**Defect formation energy and density of states near the Fermi level of tantalum vacancies**

This table gives calculated defect formation energy and density of states near the Fermi level for 15 tantalum vacancies. All values come from PBE calculations that we run in Quantum ESPRESSO.

```
crystal	crystal structure	defect	defect formation energy (eV)	DOS within 0.4 eV of the Fermi level (states/eV per atom)
TaC	rock salt	Ta vacancy, cell of 31 atoms	4.109	0.3
TaW2N3	P-62c	Ta vacancy, cell of 35 atoms	-0.647	0.4
Ta4C3	R3m	Ta vacancy (site 1 of 4), cell of 27 atoms	3.469	0.4
TaWSi4	C2/m	Ta vacancy, cell of 35 atoms	4.080	0.3
Ta3B2	P4/mbm	Ta vacancy (12-fold site), cell of 29 atoms	2.103	0.3
Ta5MoN6	P-31m	Ta vacancy (site 1 of 3), cell of 35 atoms	1.685	0.3
TaMoN	P4/nmm	Ta vacancy, cell of 23 atoms	2.412	0.4
TaNb3C4	P-6m2	Ta vacancy, cell of 31 atoms	4.557	0.4
TaNb2WC2	P3m1	Ta vacancy, cell of 23 atoms	4.843	0.4
TaWMoN3	P3m1	Ta vacancy, cell of 23 atoms	0.630	0.4
TiTa2Si4Ge2	C2	Ta vacancy, cell of 26 atoms	3.304	0.3
Ti3TaSi2Ge2	Pmmm	Ta vacancy, cell of 31 atoms	0.996	0.7
TaNbN2	P-6m2	Ta vacancy, cell of 31 atoms	3.526	0.2
TaNbN	P31m	Ta vacancy, cell of 26 atoms	2.639	0.4
HfTa2NbC3	R3m	Ta vacancy (6-fold site), cell of 27 atoms	5.392	0.4
```

We find no clear connection between the density of states near the Fermi level and the defect formation energy of these crystals.

These energies describe neutral defects, with atoms exchanged with the pure elements.